### Results for crystals that contain sulfur: density and minimum direct gap

For 9 crystals that contain sulfur, the density and minimum direct gap were calculated with the unnamed code at the PBEsol level. The results are given in the table.

| crystal | density (g/cm³) | minimum direct gap (eV) |
|---|---|---|
| Zn4TeSe2S (Pm) | 5.27 | 0.895 |
| ZrS2 (Pca2_1) | 4.42 | 1.110 |
| Zn4Se3S (R3m) | 5.11 | 1.294 |
| CdZnS2 (P-4m2) | 4.61 | 1.377 |
| Zn3SeS2 (Imm2) | 4.65 | 1.696 |
| Li12Ga4SO11 (Amm2) | 3.15 | 1.838 |
| GaS (Pnnm) | 3.85 | 2.153 |
| MgZn4S5 (R3m) | 3.73 | 2.158 |
| MgZnS2 (Pmc2_1) | 3.06 | 2.625 |

Of all entries, MgZnS2 has the largest minimum direct gap and Zn4TeSe2S the smallest, with 2.625 eV and 0.895 eV respectively. A tendency is observed for the density to be lower where the minimum direct gap is larger. Zn3SeS2 goes against this: its minimum direct gap is larger than that of ZrS2 (1.696 eV against 1.110 eV), yet its density is higher (4.65 g/cm³ against 4.42 g/cm³). When the crystals are divided according to whether they contain selenium, mean minimum direct gaps of 1.295 eV (for the 3 that do) and 1.877 eV (for the others) are found.